The table below lists the density of states near the Fermi level and volume per atom of 13 crystals of three elements, calculated with PBEsol in GPAW 26.7.0.

| crystal | DOS within 0.2 eV of the Fermi level (states/eV per atom) | volume per atom (Å³) |
|---|---|---|
| AlCuSe2 (Pmn2_1) | 0.02 | 21.59 |
| Ga2BSb3 (P3m1) | 0.05 | 24.83 |
| Ag6AuPd (P4/mmm) | 0.23 | 16.40 |
| Na6TeC (Pmmm) | 0.26 | 31.44 |
| Li2InPb (Heusler) | 0.33 | 20.13 |
| SrIrGe3 (I4mm) | 0.34 | 19.94 |
| CaZn3Ga (I4mm) | 0.38 | 18.34 |
| AgGeF6 (P-1) | 0.63 | 13.35 |
| K2HgAs (P6_3/mmc) | 0.68 | 30.53 |
| CaVSi (P4/nmm) | 0.69 | 19.79 |
| Ti4AsC (I-4m2) | 0.92 | 16.18 |
| MnFe2Ni3 (P4/mmm) | 1.02 | 10.72 |
| FeNi6Pt (P4/mmm) | 1.22 | 11.19 |

Of the crystals listed, Na6TeC has the largest volume per atom, at 31.44 Å³, and MnFe2Ni3 has the smallest, at 10.72 Å³. There is a general tendency for the volume per atom to be smaller when the density of states near the Fermi level is higher. The tendency does not hold for K2HgAs and Ag6AuPd: K2HgAs has the higher density of states near the Fermi level of the two, 0.68 states/eV per atom against 0.23 states/eV per atom, but its volume per atom, 30.53 Å³, is larger than that of Ag6AuPd, 16.40 Å³. The volume per atom of K2HgAs is 30.53 Å³, that of CaVSi is 19.79 Å³, even though their density of states near the Fermi level is nearly identical (0.68 states/eV per atom and 0.69 states/eV per atom).